Crystals of the Cu3Au type compared by shear modulus, Fermi velocity and volume per atom

Using the unnamed code with PBEsol, we computed the shear modulus, Fermi velocity and volume per atom of 12 crystals of the Cu3Au type. The table summarizes the results.

| crystal | shear modulus (GPa) | mean Fermi velocity (×10⁵ m/s) | volume per atom (Å³) |
|---|---|---|---|
| Ti3Ag | 19.3 | 1.5 | 16.4 |
| CoAu3 | 11.1 | 1.9 | 15.6 |
| TiNi3 | 109.4 | 2.0 | 11.3 |
| Ti3Zn | 58.4 | 2.0 | 15.5 |
| NbCo3 | 144.6 | 2.7 | 11.5 |
| ZnFe3 | 59.1 | 2.8 | 11.4 |
| PdIr3 | 160.5 | 3.7 | 14.2 |
| AlPt3 | 107.8 | 3.9 | 14.5 |
| Rh3Mo | 169.5 | 3.9 | 13.8 |
| NiMo3 | 86.8 | 5.4 | 14.0 |
| NiW3 | 91.5 | 5.5 | 14.4 |
| Cd3Cu | 18.4 | 12.1 | 17.8 |

Across the table, shear modulus and volume per atom mostly move in opposite directions, a higher shear modulus usually meaning a smaller volume per atom. PdIr3 runs against this trend: its shear modulus is higher than that of ZnFe3 (160.5 GPa against 59.1 GPa), yet its volume per atom, at 14.2 Å³, is larger than the 11.4 Å³ of ZnFe3. A further case is Rh3Mo against TiNi3. With 169.5 GPa, Rh3Mo has the higher shear modulus (against 109.4 GPa), but its volume per atom is larger, at 13.8 Å³ compared with 11.3 Å³.